Survey of Young's modulus and longitudinal speed of sound in crystals of space group Cm

This table collects the Young's modulus and longitudinal speed of sound of 11 crystals of space group Cm. The values come from PET-OMat-S calculations carried out in UPET.

| crystal | Young's modulus (GPa) | longitudinal speed of sound (km/s) |
|---|---|---|
| MnCrCd2Pt2 | 45 | 3.7 |
| AlIn2As2P | 79 | 4.6 |
| Ru3Te5Se | 117 | 4.3 |
| AlGa5As6 | 96 | 4.8 |
| NbBiSe4 | 16 | 1.9 |
| Al2In4Sb3As3 | 58 | 3.9 |
| Ga4AsP3 | 114 | 5.6 |
| In2CdSnAs3P | 65 | 4.0 |
| Ga5BiSb4 | 66 | 3.7 |
| Al2AsP | 107 | 6.6 |
| Al2Co4Si3Ge | 211 | 6.8 |

Of all entries, Al2Co4Si3Ge has the highest Young's modulus, at 211 GPa. NbBiSe4 has the lowest, at 16 GPa. The Young's modulus and the longitudinal speed of sound broadly increase together across the table. The trend does not hold for Ru3Te5Se against AlGa5As6. Although Ru3Te5Se has a higher Young's modulus, 117 GPa compared with 96 GPa, its longitudinal speed of sound of 4.3 km/s is lower than the 4.8 km/s of AlGa5As6.